This table gives calculated band gaps for 8 crystals of space group P1 that contain nitrogen. The method is LDA, and the calculations were done in GPAW. Relaxation of the structures was done earlier, using PBEsol. The mean atomic mass is not a calculated result. It follows from the chemical formula.

```
crystal	mean atomic mass (u)	band gap (eV)
TiSi2GeN4O2	26.5	2.5
TiSiGe2N4O2	30.9	2.6
Al3Ga3PN5	32.6	1.7
YAl2Ga2InN6	40.1	1.9
Y2Sc2InN5	45.3	0.7
AlGaIn2N4	47.8	0.6
ZrHfW2N4O4	63.1	0.8
Ta3Nb3P2N4	78.3	0.0
```

TiSiGe2N4O2 has the largest band gap in the table, 2.6 eV. The smallest band gap belongs to Ta3Nb3P2N4, at 0.0 eV. In most pairs of crystals, the one with the larger band gap has the lower mean atomic mass. Not every crystal fits. TiSiGe2N4O2 has the larger band gap (2.6 eV, against 2.5 eV for TiSi2GeN4O2) but the higher mean atomic mass (30.9 u, against 26.5 u). Of the crystals listed, 3 contain oxygen. Their mean band gap is 2.0 eV, while the remaining crystals average 1.0 eV.